**Carbon vacancies in crystals that contain nitrogen: defect formation energy, outward shift of the neighbours and maximum shift of a host atom**

This data set lists the defect formation energy, outward shift of the neighbours and maximum shift of a host atom of 10 carbon vacancies in crystals that contain nitrogen, all calculated with PET-OMAD-S in UPET.

| crystal | crystal structure | defect | defect formation energy (eV) | mean outward shift of neighbours (Å) | max. shift of a host atom (Å) |
|---|---|---|---|---|---|
| ZrNbCN | P4/mmm | C vacancy, +3.6% biaxial strain in the (001) plane, cell of 31 atoms | 0.2 | 0.13 | 0.179 |
| Zr2Hf2C3N | R-3m | C vacancy (next to 3 Hf and 3 Zr), cell of 31 atoms | 2.1 | 0.06 | 0.070 |
| Zr4C3N | Pm-3m | C vacancy, cell of 31 atoms | 1.5 | 0.08 | 0.086 |
| TaNbCN | P3m1 | C vacancy (next to 6 Ta), cell of 31 atoms | 1.4 | 0.01 | 0.052 |
| Zr2HfCN2 | Immm | C vacancy, cell of 29 atoms | 1.9 | 0.07 | 0.078 |
| Zr2CN | Pmmm | C vacancy, +3% biaxial strain in the (100) plane, cell of 31 atoms | 1.4 | 0.10 | 0.121 |
| Nb2CN | P3m1 | C vacancy, cell of 35 atoms | 0.3 | 0.00 | 0.613 |
| Ti4CN3 | Cmmm | C vacancy, cell of 31 atoms | 1.2 | 0.08 | 0.108 |
| Ti4CN | Cmmm | C vacancy, cell of 23 atoms | 2.7 | 0.02 | 0.028 |
| Hf5C3N2 | R-3m | C vacancy (site 2 of 2), cell of 29 atoms | 1.5 | 0.10 | 0.097 |

Crystals with a higher defect formation energy mostly have a smaller maximum shift of a host atom, though not in every case. Compare the C vacancy in Zr4C3N with the C vacancy in TaNbCN. Although the C vacancy in Zr4C3N has the higher defect formation energy (1.5 eV, against 1.4 eV for the C vacancy in TaNbCN), its maximum shift of a host atom of 0.086 Å is larger than the 0.052 Å of the C vacancy in TaNbCN. The maximum shift of a host atom ranges from 0.028 Å for the C vacancy in Ti4CN to 0.613 Å for the C vacancy in Nb2CN. For the 3 crystals in the table that contain niobium, the maximum shift of a host atom averages 0.281 Å, while the remaining crystals average 0.084 Å. The energies listed are for neutral defects. Atoms added or removed are exchanged with the pure elements.